## Calculated lattice parameter a, shear modulus and longitudinal speed of sound for crystals of space group P4mm that contain nickel

The lattice parameter a, shear modulus and longitudinal speed of sound of 9 crystals of space group P4mm that contain nickel were calculated with PET-OMat-S, using UPET, and are collected in the table.

| crystal | a (Å) | shear modulus (GPa) | longitudinal speed of sound (km/s) |
|---|---|---|---|
| MnFeCo2Ni2 | 2.4830 | 70.0 | 4.57 |
| MnFe4Ni3Pt2 | 2.6369 | 87.8 | 5.14 |
| MnFe4Co2Ni3 | 2.4926 | 76.4 | 5.37 |
| MnFe7CoNi5 | 2.4973 | 80.8 | 5.41 |
| MnFe2Ni8Pd | 3.5929 | 89.2 | 5.42 |
| FeCo2Ni | 2.4883 | 80.2 | 5.58 |
| Fe2Co3Ni3 | 3.5233 | 86.2 | 5.72 |
| MnFe2CoNi8 | 3.5280 | 93.2 | 5.84 |
| Ti2Al2Ni2CuRu | 3.0187 | 61.2 | 5.98 |

The smallest lattice parameter a in the table is that of MnFeCo2Ni2 (2.4830 Å), and the largest lattice parameter a is that of MnFe2Ni8Pd (3.5929 Å). Across the table, lattice parameter a and shear modulus tend to increase together: crystals with a larger lattice parameter a mostly have a higher shear modulus. Comparing Ti2Al2Ni2CuRu with FeCo2Ni gives a counterexample. The lattice parameter a of Ti2Al2Ni2CuRu (3.0187 Å) exceeds that of FeCo2Ni (2.4883 Å), while the shear modulus of Ti2Al2Ni2CuRu (61.2 GPa) is lower than that of FeCo2Ni (80.2 GPa).

Whether each of these crystals can actually be made is not shown by such calculations. Some are known only on paper.